Listed here are 15 films with (11-20) faces together with their surface energy and mean nearest-neighbour distance, each obtained from a PET-MAD-S 1.6 calculation in UPET.

```
crystal           crystal structure    film  surface energy (J/m²)  mean nearest-neighbour distance (Å)
Al2SbAs(11-20)                 P3m1  12.5 Å                  0.574                                2.498
In5As4N(11-20)                  R3m   6.3 Å                  0.538                                2.474
Ga2InAs3(11-20)                P3m1   6.2 Å                  0.645                                2.473
ZrHfTi2N4(11-20)               R-3m   4.7 Å                  3.091                                2.116
NaLiAl2S4(11-20)               P3m1   7.7 Å                  0.144                                2.281
Si7C(11-20)                    P3m1   3.6 Å                  0.839                                2.082
SnPbSeS(11-20)                  R3m   4.2 Å                  0.155                                2.685
SiC(11-20)                     P3m1   7.7 Å                  2.876                                1.721
GaInP2(11-20)                   R3m   8.0 Å                  0.715                                2.385
Al2GaSb3(11-20)                P3m1   8.7 Å                  0.631                                2.650
ZnCd3Se4(11-20)                P3m1   8.4 Å                  0.299                                2.527
CuAuSn2(11-20)                P-3m1   4.2 Å                  0.763                                2.599
Mo2C(11-20)                   P-3m1   4.6 Å                  3.077                                2.056
Al4CuRu(11-20)                 R-3m   4.1 Å                  1.451                                2.430
AlAgO2(11-20)                  R-3m   4.4 Å                  1.511                                1.866
```

Of all entries, NaLiAl2S4(11-20) has the lowest surface energy at 0.144 J/m², and ZrHfTi2N4(11-20) the highest at 3.091 J/m². In general, the surface energy tends to be lower where the mean nearest-neighbour distance is larger, though not in every case. Not every pair follows the pattern. For CuAuSn2(11-20) and NaLiAl2S4(11-20), the mean nearest-neighbour distances are 2.599 Å and 2.281 Å, so CuAuSn2(11-20) has the larger mean nearest-neighbour distance, yet the surface energies are 0.763 J/m² and 0.144 J/m², and the surface energy of CuAuSn2(11-20) is the higher one. The 3 crystals that contain carbon have a mean surface energy of 2.264 J/m², and the others one of 0.876 J/m². Si7C(11-20) and Mo2C(11-20) have nearly the same mean nearest-neighbour distance, 2.082 Å and 2.056 Å, but clearly different surface energies, 0.839 J/m² and 3.077 J/m².